**Gap between filled and empty levels, defect formation energy and outward shift of the neighbours of point defects in crystals that contain sulfur**

In this section I turn to 8 point defects in crystals that contain sulfur. Their gap between filled and empty levels, defect formation energy and outward shift of the neighbours, as listed below, come from calculations with PBEsol that I carried out in VASP.

```json
[
  {"crystal": "Zn2CdHgS4", "crystal structure": "P3m1", "defect": "Zn vacancy (site 2 of 2), cell of 31 atoms", "gap between filled and empty levels (eV)": 0.000, "defect formation energy (eV)": 3.80, "mean outward shift of neighbours (Å)": -0.034},
  {"crystal": "Zn2Cd2TeSe2S", "crystal structure": "P3m1", "defect": "Cd-on-Te antisite, cell of 32 atoms", "gap between filled and empty levels (eV)": 0.032, "defect formation energy (eV)": 3.02, "mean outward shift of neighbours (Å)": 0.056},
  {"crystal": "K2S", "crystal structure": "antifluorite", "defect": "K vacancy, cell of 23 atoms", "gap between filled and empty levels (eV)": 0.000, "defect formation energy (eV)": 2.84, "mean outward shift of neighbours (Å)": 0.125},
  {"crystal": "Cd3SeS2", "crystal structure": "P3m1", "defect": "Se vacancy, cell of 23 atoms", "gap between filled and empty levels (eV)": 1.091, "defect formation energy (eV)": 2.65, "mean outward shift of neighbours (Å)": -0.277},
  {"crystal": "MgZn3HgS5", "crystal structure": "R3m", "defect": "Hg-on-Zn antisite (site 3 of 3), cell of 30 atoms", "gap between filled and empty levels (eV)": 0.865, "defect formation energy (eV)": 1.28, "mean outward shift of neighbours (Å)": 0.176},
  {"crystal": "Mn2SeS", "crystal structure": "R-3m", "defect": "Se-on-S antisite, cell of 28 atoms", "gap between filled and empty levels (eV)": 0.198, "defect formation energy (eV)": 0.48, "mean outward shift of neighbours (Å)": 0.108},
  {"crystal": "Zn2Cd2Se3S", "crystal structure": "Pm", "defect": "S-on-Se antisite (site 3 of 3), cell of 32 atoms", "gap between filled and empty levels (eV)": 0.841, "defect formation energy (eV)": -0.10, "mean outward shift of neighbours (Å)": -0.091},
  {"crystal": "ScBiSO2", "crystal structure": "P-6m2", "defect": "Sc-on-Bi antisite, cell of 30 atoms", "gap between filled and empty levels (eV)": 1.782, "defect formation energy (eV)": -5.47, "mean outward shift of neighbours (Å)": -0.130}
]
```

On the whole, crystals with a larger gap between filled and empty levels have a lower defect formation energy, although there are exceptions. Consider the Se vacancy in Cd3SeS2 and the Se-on-S antisite in Mn2SeS. The gap between filled and empty levels is 1.091 eV for the Se vacancy in Cd3SeS2 and 0.198 eV for the Se-on-S antisite in Mn2SeS, so the Se vacancy in Cd3SeS2 has the larger gap between filled and empty levels. Its defect formation energy, however, is higher: 2.65 eV, as against 0.48 eV. The defects are neutral, and their energies are for atoms exchanged with the pure elements.